Here are 8 crystals that contain platinum with their Young's modulus, density of states near the Fermi level and longitudinal speed of sound. Every value comes from a PBE calculation in VASP.

| crystal | structure | Young's modulus (GPa) | DOS within 0.2 eV of the Fermi level (states/eV per atom) | longitudinal speed of sound (km/s) |
|---|---|---|---|---|
| PtGe | CsCl type | 22.75 | 0.501 | 3.330 |
| AlAgPtIr | P4mm | 147.56 | 0.663 | 4.098 |
| PdPt | P4/mmm | 160.37 | 1.899 | 4.206 |
| ScPt3 | Cu3Au type | 242.65 | 0.712 | 4.463 |
| PtSi | NiAs type | 147.58 | 0.372 | 4.690 |
| Pt2Os | Immm | 340.08 | 1.369 | 4.710 |
| Ti2NbPt | Heusler | 175.85 | 1.039 | 5.115 |
| Fe3Co2Pt | P4/mmm | 217.08 | 0.736 | 5.298 |

- The highest longitudinal speed of sound belongs to Fe3Co2Pt, at 5.298 km/s, and the lowest longitudinal speed of sound to PtGe, at 3.330 km/s.
- A higher Young's modulus usually comes with a higher longitudinal speed of sound here, with some exceptions.
- Compare ScPt3 and Ti2NbPt. The Young's modulus of ScPt3 is higher (242.65 GPa against 175.85 GPa), but its longitudinal speed of sound is lower (4.463 km/s against 5.115 km/s).